# Crystals that contain arsenic: formation energy and mean nearest-neighbour distance

The table below lists the formation energy and mean nearest-neighbour distance of 14 crystals that contain arsenic, all calculated with PBEsol in VASP 6.6.1.

| crystal | structure | formation energy (eV/atom) | mean nearest-neighbour distance (Å) |
|---|---|---|---|
| Al2GaIn3As6 | P3m1 | -0.2679 | 2.520 |
| Sc4Sb2AsP | P2/m | -1.2067 | 2.727 |
| Ga4As3 | R-3m | -0.0552 | 2.606 |
| Al2Ga3Sb3As2 | Cm | -0.1970 | 2.521 |
| BaMoAs2O8 | C2/m | -1.7946 | 1.818 |
| GaAlAs2 | I-42d | -0.3716 | 2.456 |
| Al5InAs3N3 | P3m1 | -0.4706 | 2.093 |
| TaAs2 | C2/m | -0.5201 | 2.595 |
| Al4In2As5P | P3m1 | -0.1779 | 2.657 |
| CdGeAs4O2 | P-6m2 | -0.0025 | 2.498 |
| Al3Sb3As4P2 | Cm | -0.1240 | 2.485 |
| Zr4As5P3 | Pm | -0.9737 | 2.656 |
| Mg2CdCu3As4 | P-42m | -0.0512 | 2.496 |
| Ga2InBiAs2 | P3m1 | -0.1180 | 2.519 |

If you compare the mean nearest-neighbour distance column with the formation energy column, there is no clear pattern between them in this set. The mean nearest-neighbour distance ranges from 1.818 Å for BaMoAs2O8 up to 2.727 Å for Sc4Sb2AsP. The mean nearest-neighbour distance hardly separates Al4In2As5P (2.657 Å) from Zr4As5P3 (2.656 Å), but the formation energy does: -0.1779 eV/atom for the first and -0.9737 eV/atom for the second.